For 8 crystals that contain lanthanum, the density and elastic constant C12 given below were calculated with MACE-MPA-0, using MACE.

```
crystal             density (g/cm³)  C12 (GPa)
LaTiPb (P6_3/mmc)             8.447         62
LaBiTeO2 (I4mm)               7.802         54
LaSn3 (Cu3Au type)            7.432         42
La2Lu2Y2O9 (P3m1)             7.321        146
La2AlNiO6 (P4/mmm)            6.705        122
LaV2AgO6 (P4/mmm)             6.206        136
RbLaBi (I4/mmm)               5.597         13
KLaRu2S6 (P4/mmm)             4.594         68
```

The elastic constant C12 ranges from 13 GPa for RbLaBi to 146 GPa for La2Lu2Y2O9. In this table the elastic constant C12 and the density show no clear relation. The 4 crystals in the table that contain oxygen differ in mean elastic constant C12 from the others: 114 GPa compared with 46 GPa.